# Minimum direct gaps computed for crystals that contain oxygen

Calculated quantities: minimum direct gaps. Set: 7 crystals that contain oxygen. Method: PBE+D3(BJ). Program: Quantum ESPRESSO 7.5. Prior to these calculations, all structures were relaxed with LDA. Mean atomic masses are obtained from the formulas, not from the calculations.

```
crystal	structure	mean atomic mass (u)	minimum direct gap (eV)
LiLa4AuO8	Cmmm	63.40	1.55
Si3SnO8	Cmmm	27.58	3.77
SnO2	I4_1/amd	50.24	2.21
Mg2ZnO3	P-3m1	27.00	3.50
MgO	rock salt	20.15	5.13
LiLa4CuO8	Cmmm	53.87	1.08
LiLa4AgO8	Cmmm	57.03	1.34
```

The largest minimum direct gap in the table belongs to MgO (5.13 eV), the smallest to LiLa4CuO8 (1.08 eV). In general, where the mean atomic mass is higher, the minimum direct gap is smaller. The tendency does not hold for LiLa4AuO8 compared with LiLa4CuO8. Although the mean atomic mass of LiLa4AuO8 is higher (63.40 u against 53.87 u), its minimum direct gap, 1.55 eV, is larger than the 1.08 eV of LiLa4CuO8.

Whether each of these crystals can actually be made is not determined by such calculations. Some are known only on paper.